### Computed minimum direct gap, ionisation energy and electron affinity for films with (11-20) faces that contain phosphorus

The table lists the minimum direct gap, ionisation energy and electron affinity of 6 films with (11-20) faces that contain phosphorus, calculated with PBE+D3(BJ) in Quantum ESPRESSO 7.5. All calculations use structures relaxed beforehand with PBEsol.

\begin{tabular}{lrrrrr}
\hline
crystal & crystal structure & film & minimum direct gap (eV) & ionisation energy (eV) & electron affinity (eV) \\
\hline
AlInP2(11-20) & R3m & 4.0 Å & 2.16 & 5.73 & 3.7 \\
Al2GaAs2P(11-20) & P3m1 & 4.0 Å & 2.01 & 5.57 & 3.7 \\
GaInP2(11-20) & P3m1 & 8.0 Å & 1.81 & 5.42 & 3.7 \\
Ga2PN(11-20) & P3m1 & 7.0 Å & 1.13 & 5.31 & 4.2 \\
In2AsP(11-20) & R3m & 8.5 Å & 1.08 & 5.04 & 4.0 \\
Al2AsP(11-20) & R3m & 5.9 Å & 0.31 & 5.44 & 5.1 \\
\hline
\end{tabular}

AlInP2(11-20) has the highest ionisation energy in the table, at 5.73 eV, and In2AsP(11-20) the lowest, at 5.04 eV. A higher ionisation energy tends to go with a larger minimum direct gap in this table. Counter to this tendency, the minimum direct gap of Al2AsP(11-20) (0.31 eV) is smaller than that of Ga2PN(11-20) (1.13 eV), even though the ionisation energy of Al2AsP(11-20) is higher (5.44 eV vs 5.31 eV). For the 3 crystals that contain aluminium, the mean ionisation energy comes to 5.58 eV. The remaining crystals average 5.26 eV. GaInP2(11-20) and Al2AsP(11-20) have nearly the same ionisation energy (5.42 eV and 5.44 eV) but clearly different values of the minimum direct gap (1.81 eV and 0.31 eV).